## Calculated ionisation energy and electron affinity of films that contain antimony

The table lists the ionisation energy and electron affinity of 13 films that contain antimony. All values were calculated with LDA in VASP 6.6.1. Each crystal structure was first relaxed with PBE. The present values were calculated afterwards.

```
crystal             crystal structure    film  ionisation energy (eV)  electron affinity (eV)
InSb(10-10)                  wurtzite  16.2 Å                     4.7                    4.51
GaInSbAs(100)                    Pmm2  10.9 Å                     4.7                    4.42
GaSb(110)                 zinc blende   6.6 Å                     4.8                    4.79
PtSb2(001)                       Pa-3   6.5 Å                     4.8                    4.73
Ge2BiSbTe5(010)                    Cm  12.3 Å                     4.9                    4.32
GaAlSb2(11-20)                    R3m   8.8 Å                     4.9                    4.25
Sn2Sb2Se5(010)                     Cm  11.8 Å                     5.0                    4.12
Ga3Sb2As(010)                    Imm2   6.4 Å                     5.0                    4.96
Bi2Sb2Te3Se3(010)                  Cm   8.4 Å                     5.2                    4.36
GaIn2SbAs2(11-20)                P3m1   4.4 Å                     5.2                    4.03
Al3Ga2SbAs4(11-20)                R3m   8.3 Å                     5.3                    4.35
AlGaSbAs(11-20)                  P3m1   6.3 Å                     5.3                    4.76
BiSb2I2Br(100)                   P2_1   8.7 Å                     5.6                    4.48
```

The ionisation energies and the electron affinities of these crystals appear unrelated. Ga3Sb2As(010) has the largest electron affinity of the table, 4.96 eV. GaIn2SbAs2(11-20) has the smallest, 4.03 eV.